For each of 8 films with (100) faces, the following table gives the net spin moment per atom, work function and density of states near the Fermi level as calculated with PBE in SIESTA. Before these calculations, the structures had been relaxed with PBEsol.

| crystal | crystal structure | film | net moment per atom (μB) | work function (eV) | DOS within 0.2 eV of the Fermi level (states/eV per atom) |
|---|---|---|---|---|---|
| CoAgIr(100) | Imm2 | 6.7 Å | 0.90 | 4.0 | 1.231 |
| MnFeCo(100) | Fmm2 | 4.1 Å | 2.24 | 3.5 | 1.312 |
| MnFeNi2(100) | I-4m2 | 7.0 Å | 1.85 | 4.3 | 1.096 |
| VO2(100) | rutile | 11.3 Å | 0.33 | 5.6 | 0.428 |
| Co2Ni3Pd(100) | – | 8 Å, Co at the surface | 1.02 | 3.9 | 1.304 |
| FeCo4(100) | C2/m | 7.1 Å | 1.90 | 4.2 | 0.966 |
| Ni3AuPd(100) | – | 7 Å, Au at the surface | 0.49 | 4.9 | 1.627 |
| FeCo2WP2(100) | Pmn2_1 | 5.4 Å | 0.16 | 4.5 | 0.923 |

In most cases, a larger work function goes together with a smaller net spin moment per atom. This does not hold for MnFeNi2(100) compared with CoAgIr(100). With a larger work function, 4.3 eV versus 4.0 eV, MnFeNi2(100) nonetheless has a larger net spin moment per atom, 1.85 μB versus 0.90 μB. The 5 crystals that contain cobalt have a mean work function of 4.0 eV, compared with 4.9 eV for the rest. Across the table, the work function ranges from 3.5 eV for MnFeCo(100) to 5.6 eV for VO2(100).